We ran PBEsol calculations in VASP for 11 films that contain lead and report their band gap and surface energy in the following table.

| crystal | crystal structure | film | band gap (eV) | surface energy (J/m²) |
|---|---|---|---|---|
| PbF2(010) | Pnma | 7.7 Å | 4.381 | 0.265 |
| PbTe(100) | NiAs type | 4.5 Å | 0.993 | 0.256 |
| HgPb3Te3Se(010) | Amm2 | 18.2 Å | 0.452 | 0.355 |
| SnPb3Te2Se2(100) | C2/m | 14.4 Å | 0.315 | 0.381 |
| Sn3PbO8(100) | Cmmm | 3.4 Å | 0.000 | 1.520 |
| AlPb(100) | C2/m | 15.8 Å | 0.000 | 0.535 |
| BaPb(001) | Cmcm | 9.6 Å | 0.000 | 0.551 |
| NaPb3(111) | Cu3Au type | 16.8 Å | 0.000 | 0.414 |
| AgSnPb(110) | Fmmm | 9.9 Å | 0.000 | 0.598 |
| InPb(010) | C2/m | 13.7 Å | 0.000 | 0.461 |
| BaPb3(0001) | R-3m | 22.6 Å | 0.000 | 0.449 |

At the top of the range in surface energy sits Sn3PbO8(100) with 1.520 J/m², and at the bottom PbTe(100) with 0.256 J/m². As a rule, the band gap tends to be smaller where the surface energy is higher.

Against the tendency, the band gap of PbF2(010) is larger than that of PbTe(100) (4.381 eV against 0.993 eV), even though PbF2(010) has the higher surface energy (0.265 J/m² against 0.256 J/m²). If we take only the 3 crystals that contain tin, the mean surface energy is 0.833 J/m², compared with 0.411 J/m² for the remaining ones.